### Computed lattice parameter c and volume per atom for crystals of space group I-42d that contain selenium

All values in the table were calculated with MACE-MPA-0+D3(BJ) using MACE. They cover the lattice parameter c and volume per atom of 8 crystals of space group I-42d that contain selenium.

| crystal | c (Å) | volume per atom (Å³) |
|---|---|---|
| MgIn2Se4 | 8.61 | 25.81 |
| NaAlSe2 | 8.88 | 24.83 |
| AlAgSe2 | 10.64 | 24.30 |
| GaAgSe2 | 10.78 | 24.66 |
| LiGaSe2 | 10.96 | 22.82 |
| GaCuSe2 | 11.13 | 21.77 |
| InAgSe2 | 11.60 | 27.80 |
| InCuSe2 | 11.68 | 24.40 |

InCuSe2 has the largest lattice parameter c in the table (11.68 Å), and MgIn2Se4 has the smallest lattice parameter c (8.61 Å). No systematic dependence of the lattice parameter c on the volume per atom is apparent. Within one group, the lattice parameter c rises with each heavier member of the series AlAgSe2 10.64 Å, GaAgSe2 10.78 Å, InAgSe2 11.60 Å.